For 9 crystals of space group C2/c, the table gives the density, lattice parameter c and mean nearest-neighbour distance. The calculations used HSE06 as implemented in VASP 6.6.1.

```
crystal,density (g/cm³),c (Å),mean nearest-neighbour distance (Å)
BiO2,9.26,5.66,2.10
SrCa2Te3,4.46,7.94,3.20
CaSi2O5,3.63,6.58,1.73
CaGe2O5,4.81,6.91,1.83
LiInSi2O6,4.01,5.40,1.70
LaYSi2O7,4.32,7.05,1.75
Ta2O5,8.72,5.54,1.89
CaPb2O5,7.15,7.71,2.09
CaSn2O5,5.25,7.50,2.00
```

- The largest mean nearest-neighbour distance in the table is that of SrCa2Te3, 3.20 Å. The smallest is that of LiInSi2O6, 1.70 Å.
- Where the density is higher, the mean nearest-neighbour distance is usually larger too.
- The tendency does not hold for Ta2O5 and SrCa2Te3. Although the density of Ta2O5 is higher (8.72 g/cm³ against 4.46 g/cm³), its mean nearest-neighbour distance is smaller (1.89 Å against 3.20 Å).
- Replacing one element by the next in its group raises the mean nearest-neighbour distance each time: CaSi2O5 1.73 Å, CaGe2O5 1.83 Å, CaSn2O5 2.00 Å, CaPb2O5 2.09 Å.